For 6 crystals that contain platinum, the Fermi velocity and density of states near the Fermi level were calculated with AM05, using Quantum ESPRESSO, and are listed below. Structural relaxation was done in advance, with PBE. The mean atomic mass requires no calculation. It is fixed by the formula.

```
crystal   structure  mean Fermi velocity (×10⁵ m/s)  DOS within 0.2 eV of the Fermi level (states/eV per atom)  mean atomic mass (u)
AuPt2Sn     Heusler                             8.7                                                      0.463                 176.5
PtSb      NiAs type                             7.5                                                      0.477                 158.4
FePt      CsCl type                             2.9                                                      1.513                 125.5
AlPt         P4/mmm                             8.8                                                      0.347                 111.0
NiPtSi        I-4m2                             5.5                                                      0.516                  94.0
Fe3Pt    Cu3Au type                             2.9                                                      1.098                  90.7
```

The Fermi velocity and the density of states near the Fermi level tend to move in opposite directions: where the Fermi velocity is higher, the density of states near the Fermi level is mostly lower.